What follows are calculated effective hole mass, band gap and effective electron mass for 6 crystals that contain lutetium. I did the calculations in FLEUR at the PBE level. The atomic positions and cells were taken from a prior PBEsol relaxation.

\begin{tabular}{lrrr}
\hline
crystal & hole mass (mₑ) & band gap (eV) & electron mass (mₑ) \\
\hline
Lu3InN4 (I4/mmm) & 0.302 & 0.682 & 0.23 \\
LuAgS2 (I4\_1/amd) & 0.462 & 0.725 & 0.26 \\
LuGa2InO6 (P-3m1) & 2.557 & 1.795 & 0.28 \\
LuAl3N4 (P3m1) & 0.977 & 2.808 & 0.31 \\
LuAlO3 (P6\_3/mmc) & 1.180 & 3.543 & 0.37 \\
Lu2Zr2O7 (Fd-3m) & 1.290 & 2.289 & 0.56 \\
\hline
\end{tabular}

There is a loose tendency for crystals with a larger band gap to have a larger effective electron mass too. An exception I noticed is LuAl3N4: its band gap of 2.808 eV is above the 2.289 eV of Lu2Zr2O7, but its effective electron mass, 0.31 mₑ, is smaller than the 0.56 mₑ I get for Lu2Zr2O7. For the 3 crystals that contain oxygen I get a mean band gap of 2.542 eV, against 1.405 eV for all the others.